### Table of layer spacing and density of states near the Fermi level for sheets that contain selenium

This table contains 8 sheets that contain selenium with their layer spacing and density of states near the Fermi level, calculated with r2SCAN+D3(BJ) in the unnamed plane-wave code.

```
crystal	form	layer spacing (Å)	DOS within 0.2 eV of the Fermi level (states/eV per atom)
TiSeS	5 layers	5.9096	0.1
ZrHfV2Se8	2 layers	6.1479	0.3
NbWSe2S2	4 layers	6.1957	0.5
ReMoSeS3	2 layers	6.2525	0.5
TiSe2	2 layers	6.2588	0.2
ZrHfTe2Se2	2 layers	6.5861	0.1
Zr2Te3Se	2 layers	6.6958	0.1
V2Se	2 layers	9.4978	0.8
```

The largest value of layer spacing belongs to V2Se (9.4978 Å), the smallest to TiSeS (5.9096 Å). Layer spacing and density of states near the Fermi level show no clear relation in this table.